## Calculated lattice parameters a for crystals of space group P6/mmm that contain tin

This table holds calculated values of lattice parameters a for 8 crystals of space group P6/mmm that contain tin. The calculations used PBEsol and were run in Quantum ESPRESSO 7.5. Unlike the other columns, the mean atomic mass comes from the formula and not from the calculations.

| crystal | a (Å) | mean atomic mass (u) |
|---|---|---|
| PdSn | 5.620 | 112.6 |
| IrSn | 5.588 | 155.5 |
| YRu3Sn2 | 5.644 | 104.9 |
| PtSn | 5.643 | 156.9 |
| Si2Sn | 4.173 | 58.3 |
| FeSn | 5.217 | 87.3 |
| CoSn | 5.215 | 88.8 |
| RhSn | 5.549 | 110.8 |

The table shows a tendency for the lattice parameter a to rise along with the mean atomic mass. Compare IrSn and YRu3Sn2: the mean atomic mass is 155.5 u for IrSn and 104.9 u for YRu3Sn2, while the lattice parameter a is 5.588 Å and 5.644 Å. Against the tendency, the lattice parameter a of IrSn is smaller. The lattice parameter a increases throughout the series CoSn 5.215 Å, RhSn 5.549 Å, IrSn 5.588 Å, in which only one element changes down a group.